Calculations with r2SCAN in GPAW gave the densities shown here. The set covers 9 crystals that contain tellurium. The column of mean atomic mass needs no calculation. The formula fixes it.

| crystal | density (g/cm³) | mean atomic mass (u) |
|---|---|---|
| Zn4TeSeS2 (Pm) | 5.0 | 67 |
| CaCu2GeTe4 (I-42m) | 5.1 | 94 |
| GaAgTeS (I2_12_12_1) | 5.4 | 84 |
| AlAgPbTe4 (I-4) | 5.8 | 122 |
| ZnCd2HgTe4 (P3m1) | 6.2 | 125 |
| CdSnTeSe (P4/mmm) | 6.6 | 109 |
| RuTe2 (Pa-3) | 8.9 | 119 |
| PdPtTe4 (P2_1/c) | 9.2 | 135 |
| PtTe2 (Pa-3) | 10.2 | 150 |

In most cases, where the density is higher, the mean atomic mass is higher. CdSnTeSe goes against this. Its density is higher than that of AlAgPbTe4 (6.6 g/cm³ against 5.8 g/cm³). Yet its mean atomic mass is lower (109 u against 122 u).

AlAgPbTe4 has a higher mean atomic mass than CdSnTeSe. Its volume per atom is larger, 34.70 Å³ against 27.42 Å³. Since density is mass over volume per atom, AlAgPbTe4 ends up less dense. Of all entries, PtTe2 shows the highest density, 10.2 g/cm³. At the other end is Zn4TeSeS2, with 5.0 g/cm³.